### Crystals that contain thallium: lattice thermal conductivity at 300 K, elastic constant C11 and shear modulus

This table holds lattice thermal conductivity at 300 K, elastic constant C11 and shear modulus for 7 crystals that contain thallium, all calculated in UPET at the PET-OMAD-S level.

| crystal | lattice thermal conductivity at 300 K (W/(m K)) | C11 (GPa) | shear modulus (GPa) |
|---|---|---|---|
| NaTlO2 (R-3m) | 4.7 | 160 | 39 |
| AlTlAsP (R3m) | 15.6 | 107 | 29 |
| RbTlO2 (R-3m) | 3.7 | 123 | 29 |
| InTlS2 (R-3m) | 1.3 | 88 | 24 |
| YTlSe2 (R-3m) | 1.2 | 74 | 23 |
| YTlTe2 (R-3m) | 1.1 | 62 | 20 |
| TlCd2AgSe4 (I-42m) | 3.6 | 61 | 16 |

The highest lattice thermal conductivity at 300 K in the table belongs to AlTlAsP (15.6 W/(m K)), the lowest to YTlTe2 (1.1 W/(m K)). In most pairs of crystals, the one with the higher shear modulus also has the higher lattice thermal conductivity at 300 K. YTlSe2 and TlCd2AgSe4 go against this tendency. YTlSe2 has the higher shear modulus (23 GPa against 16 GPa), yet its lattice thermal conductivity at 300 K is lower: 1.2 W/(m K) against 3.6 W/(m K).